### Crystals of space group P4/mmm that contain tungsten compared by Debye temperature, elastic constant C33, elastic constant C13 and bulk modulus

The table below holds calculated values of Debye temperature, elastic constant C33, elastic constant C13 and bulk modulus for 8 crystals of space group P4/mmm that contain tungsten. All of them come from EAM runs in LAMMPS.

```
crystal  elastic Debye temperature (K)  C33 (GPa)  C13 (GPa)  bulk modulus (GPa)
Ti2NiW                          358.31      188.9     140.42              162.60
Ta3W                            280.86      291.0     175.88              216.97
TiTaW2                          339.16      322.7     168.06              218.53
Ta4WMo5                         344.07      344.6     177.27              233.48
Ta5W4Mo                         313.45      344.3     184.05              237.26
TaW2Mo                          358.70      408.5     188.33              265.02
W3Mo                            391.33      490.6     192.67              294.10
WMo3                            432.44      484.5     198.37              295.16
```

In most pairs of crystals, the one with the higher elastic constant C13 also has the higher bulk modulus. Compare Ta3W with TiTaW2: Ta3W has the higher elastic constant C13 (175.88 GPa versus 168.06 GPa) but the lower bulk modulus (216.97 GPa versus 218.53 GPa). The bulk modulus ranges from 162.60 GPa for Ti2NiW to 295.16 GPa for WMo3. The mean bulk modulus is 265.00 GPa for the 5 crystals that contain molybdenum and 199.37 GPa for all others.